### Mean nearest-neighbour distance, density and density of states near the Fermi level for a set of crystals of space group R3m that contain copper

For 10 crystals of space group R3m that contain copper, the table gives mean nearest-neighbour distance, density and density of states near the Fermi level as calculated with PBEsol in VASP.

```
crystal     mean nearest-neighbour distance (Å)  density (g/cm³)  DOS within 0.2 eV of the Fermi level (states/eV per atom)
MgCu3HgS5                                 2.276             4.95                                                      0.580
Cu3AsSe3S                                 2.353             5.86                                                      0.605
CuGeTeS                                   2.577             6.49                                                      0.400
Al2Ni2Cu3                                 2.465             7.18                                                      0.479
Al2Cd4CuIr                                2.633             8.26                                                      0.375
AlCu5AgSn                                 2.485             8.55                                                      0.251
Co2CuAg                                   2.466             9.74                                                      0.588
Cu4AgPdSn2                                2.663             9.74                                                      0.280
Ni4CuAgSn2                                2.535             9.81                                                      0.540
TiCuW2                                    2.728            13.16                                                      1.071
```

Crystals with a higher density mostly have a larger mean nearest-neighbour distance as well. Co2CuAg and CuGeTeS run against this: Co2CuAg has the higher density (9.74 g/cm³ against 6.49 g/cm³), yet its mean nearest-neighbour distance is smaller (2.466 Å against 2.577 Å). Ni4CuAgSn2 and Al2Cd4CuIr also run against the tendency, since the density is higher for Ni4CuAgSn2 (9.81 g/cm³ against 8.26 g/cm³) but the mean nearest-neighbour distance of Ni4CuAgSn2 (2.535 Å) is smaller than that of Al2Cd4CuIr (2.633 Å). The largest mean nearest-neighbour distance in the table belongs to TiCuW2, 2.728 Å, the smallest to MgCu3HgS5, 2.276 Å.